The table reports effective hole mass and band gap for 10 crystals that contain oxygen. These values were not measured but calculated, with PBEsol in Quantum ESPRESSO. The column of mean atomic masses is given by the formula of each crystal rather than by the calculations. The synthesizability of these crystals is not addressed by calculations of this kind, and some are known only on paper.

```
crystal,hole mass (mₑ),mean atomic mass (u),band gap (eV)
Mn3ZnO7 (R-3),4.890,31.11,0.9
Ga4GeO8 (C2/m),3.135,36.89,2.3
Zr2TiSiO8 (Cmm2),2.344,32.20,2.2
LiMnO2 (Fddd),2.240,23.47,0.9
WMoPb2O8 (I-4),1.363,68.52,2.7
Ca2GeO4 (I4/mmm),1.224,30.97,3.3
LiInMoO4 (Cm),1.080,40.24,2.4
CaLaTiAlO6 (F-43m),1.022,34.98,2.9
MgTi2PbO6 (I4mm),0.739,42.32,2.1
Ti2GePbO6 (P4/mmm),0.418,47.16,1.8
```

A clear correlation between band gap and effective hole mass is not found in the present data.